### Computed Fermi velocity and density of states near the Fermi level in a set of crystals that contain phosphorus

Listed here are 7 crystals that contain phosphorus together with their Fermi velocity and density of states near the Fermi level. The values were computed with PBE in FLEUR. The crystal structures had been relaxed beforehand with a different method, PBEsol. The mean atomic mass requires no calculation of the kind described here. It is fixed by the formula.

```json
[
  {"crystal": "TiNbPC", "structure": "R3m", "mean Fermi velocity (×10⁵ m/s)": 3.4, "DOS within 0.2 eV of the Fermi level (states/eV per atom)": 0.37, "mean atomic mass (u)": 46},
  {"crystal": "InTlP2", "structure": "P4/mmm", "mean Fermi velocity (×10⁵ m/s)": 8.3, "DOS within 0.2 eV of the Fermi level (states/eV per atom)": 0.37, "mean atomic mass (u)": 95},
  {"crystal": "KTiPBr", "structure": "R3m", "mean Fermi velocity (×10⁵ m/s)": 0.9, "DOS within 0.2 eV of the Fermi level (states/eV per atom)": 0.50, "mean atomic mass (u)": 49},
  {"crystal": "Ag2PSe", "structure": "R-3m", "mean Fermi velocity (×10⁵ m/s)": 7.2, "DOS within 0.2 eV of the Fermi level (states/eV per atom)": 0.50, "mean atomic mass (u)": 81},
  {"crystal": "Zr2PC", "structure": "P-3m1", "mean Fermi velocity (×10⁵ m/s)": 3.2, "DOS within 0.2 eV of the Fermi level (states/eV per atom)": 0.58, "mean atomic mass (u)": 56},
  {"crystal": "V2PSe", "structure": "P-6m2", "mean Fermi velocity (×10⁵ m/s)": 3.0, "DOS within 0.2 eV of the Fermi level (states/eV per atom)": 0.66, "mean atomic mass (u)": 53},
  {"crystal": "HoP", "structure": "rock salt", "mean Fermi velocity (×10⁵ m/s)": 0.3, "DOS within 0.2 eV of the Fermi level (states/eV per atom)": 8.26, "mean atomic mass (u)": 98}
]
```

- Among these crystals the Fermi velocity is highest for InTlP2 (8.3 ×10⁵ m/s) and lowest for HoP (0.3 ×10⁵ m/s).
- In general, the density of states near the Fermi level is lower where the Fermi velocity is higher.
- Compared with KTiPBr, Zr2PC has a higher Fermi velocity, 3.2 ×10⁵ m/s against 0.9 ×10⁵ m/s. Its density of states near the Fermi level, however, is higher: 0.58 states/eV per atom against 0.50 states/eV per atom.